# Calculated maximum atomic spin moments for crystals of three elements

I ran r2SCAN calculations in VASP for 7 crystals of three elements and collected their maximum atomic spin moments in the table below. Before these calculations, all structures had been relaxed with PBE+U. The mean atomic mass in the table is not a calculated result. It follows directly from the chemical formula.

```
crystal    structure  max. spin moment of an atom (μB)  mean atomic mass (u)
CsMnF3      P6_3/mmc                              4.61                 48.97
CrIr3O6         Cmmm                              3.60                 72.47
Y2Fe2O5         Pbam                              3.54                 41.06
Na3Mn6O13       C2/m                              3.16                 27.57
K2Mn4O9       P4_2/m                              2.73                 29.46
Na4CrO4          P-1                              1.85                 23.11
CdNi7O8         Amm2                              1.68                 40.70
```

Of all entries, CsMnF3 shows the largest maximum atomic spin moment (4.61 μB), while CdNi7O8 shows the smallest maximum atomic spin moment (1.68 μB). In general, a larger maximum atomic spin moment goes with a higher mean atomic mass in this set, with some exceptions. Not every crystal fits. Compared with CdNi7O8, Na3Mn6O13 has a larger maximum atomic spin moment (3.16 μB versus 1.68 μB) but a lower mean atomic mass (27.57 u versus 40.70 u). The maximum atomic spin moment of CrIr3O6, 3.60 μB, is close to that of Y2Fe2O5, 3.54 μB. Their mean atomic masses are not close: 72.47 u for CrIr3O6 and 41.06 u for Y2Fe2O5.